Minimum optical phonon frequency and mean nearest-neighbour distance of crystals of 5 elements

Here are 16 crystals of 5 elements with their minimum optical phonon frequency and mean nearest-neighbour distance. The values come from SevenNet-0 calculations run in SevenNet.

```
crystal,structure,min. optical phonon at Γ (cm⁻¹),mean nearest-neighbour distance (Å)
LaAg2SbSe2O2,P4mm,-64.69,2.52
BaZrNbSnO6,P4mm,-128.52,2.18
EuHfAgWO6,F-43m,-170.82,2.18
BaSrTiSnO6,Pmmm,-244.91,2.17
Ba2Ca2Zn3HgO8,P4/mmm,-50.31,2.17
LaScTiSnO6,F-43m,-222.68,2.14
LiLaTiNbO6,F-43m,-199.62,2.14
CaYCuAgO5,P4mm,-153.09,2.13
BaCaTiSnO6,I-4,-85.39,2.13
SrLiLaZr3O9,P3m1,-168.18,2.12
BaZrTiSnO6,P4mm,-129.57,2.09
LuSc3Al2Ga2O12,R3,114.20,1.96
BaAlGaH2O3,P-62c,-301.25,1.95
ZrHfTiGeO8,I-4,134.15,1.88
LiTaNbHO6,R3,-1610.55,1.76
CaLi2MgP2O8,P-3,-64.72,1.72
```

Minimum optical phonon frequency and mean nearest-neighbour distance show no clear connection in this set of crystals. The minimum optical phonon frequency runs from -1610.55 cm⁻¹ for LiTaNbHO6 up to 134.15 cm⁻¹ for ZrHfTiGeO8. Splitting the table: 3 crystals contain niobium, and their mean minimum optical phonon frequency is -646.23 cm⁻¹, against -108.25 cm⁻¹ for the remaining ones.

Phonon frequencies are listed below. The negative ones are imaginary frequencies, which means this form of the structure is not stable.